We calculated the Debye temperature, shear modulus and mean nearest-neighbour distance of 13 crystals of three elements with SevenNet-0 as implemented in SevenNet, and the values are collected in the table.

```
crystal            elastic Debye temperature (K)  shear modulus (GPa)  mean nearest-neighbour distance (Å)
CuPtO2 (R-3m)                              329.3                 52.5                               1.9485
Mn3CoB4 (Pm)                               549.0                 74.3                               1.9590
ScFeO3 (R-3)                               594.7                 70.1                               2.0229
ThMoB4 (Cmmm)                              431.9                 76.4                               2.0616
HfTiC2 (R3m)                               290.2                 31.4                               2.0773
ZrVN2 (P4/mmm)                             503.5                 71.5                               2.1810
TaMoC2 (P-3m1)                             476.1                113.3                               2.2430
ZrHf5N6 (C2/m)                             400.6                 93.0                               2.2542
CuAgCl2 (P3m1)                             150.6                  7.0                               2.3897
Mn2Co3Ni3 (P4mm)                           353.0                 48.4                               2.4939
CoNiRu2 (P-6m2)                            330.1                 55.0                               2.5309
Zr3Cu4Pb2 (P-62m)                          177.3                 18.1                               2.6138
Mg3ZnSe4 (Cmmm)                            302.0                 28.2                               2.7271
```

In most cases, a higher shear modulus was accompanied by a higher Debye temperature. The trend was broken by ZrHf5N6 and ScFeO3: although the shear modulus was higher for ZrHf5N6 (93.0 GPa) than for ScFeO3 (70.1 GPa), the Debye temperature of ZrHf5N6 was lower, at 400.6 K against 594.7 K. The shear modulus ranged from 7.0 GPa for CuAgCl2 to 113.3 GPa for TaMoC2.